For 8 crystals of space group C2/m that contain arsenic, the band gap, volume per atom and lattice parameter b were calculated with r2SCAN+D3(BJ) in VASP 6.6.1, and the results are collected in the table. Mean atomic masses are given for reference. They follow from the chemical formulas and are not results of the calculations.

```json
[
  {"crystal": "HgSbAs", "band gap (eV)": 0.000, "mean atomic mass (u)": 132.42, "volume per atom (Å³)": 27.0, "b (Å)": 3.378},
  {"crystal": "As4Te3S3", "band gap (eV)": 0.000, "mean atomic mass (u)": 77.87, "volume per atom (Å³)": 24.7, "b (Å)": 3.835},
  {"crystal": "AsPTe3", "band gap (eV)": 0.344, "mean atomic mass (u)": 97.74, "volume per atom (Å³)": 27.9, "b (Å)": 3.939},
  {"crystal": "GeAs", "band gap (eV)": 0.584, "mean atomic mass (u)": 73.78, "volume per atom (Å³)": 23.3, "b (Å)": 3.790},
  {"crystal": "Sb2AsS2", "band gap (eV)": 0.328, "mean atomic mass (u)": 76.51, "volume per atom (Å³)": 24.4, "b (Å)": 3.944},
  {"crystal": "Sb2AsO2", "band gap (eV)": 0.430, "mean atomic mass (u)": 70.09, "volume per atom (Å³)": 20.0, "b (Å)": 3.576},
  {"crystal": "Sb2AsTe2", "band gap (eV)": 0.000, "mean atomic mass (u)": 114.73, "volume per atom (Å³)": 30.4, "b (Å)": 4.173},
  {"crystal": "Sb2AsTeSe", "band gap (eV)": 0.000, "mean atomic mass (u)": 105.00, "volume per atom (Å³)": 28.5, "b (Å)": 4.093}
]
```

There is a tendency for a larger lattice parameter b to go with a larger volume per atom. The trend does not hold everywhere. Compared with HgSbAs, GeAs has a larger lattice parameter b (3.790 Å against 3.378 Å), but its volume per atom is smaller (23.3 Å³ against 27.0 Å³).

Grouping the table shows a mean lattice parameter b of 4.010 Å among the 4 crystals that contain tellurium and of 3.672 Å among the remainder. The lattice parameter b ranges from 3.378 Å for HgSbAs to 4.173 Å for Sb2AsTe2.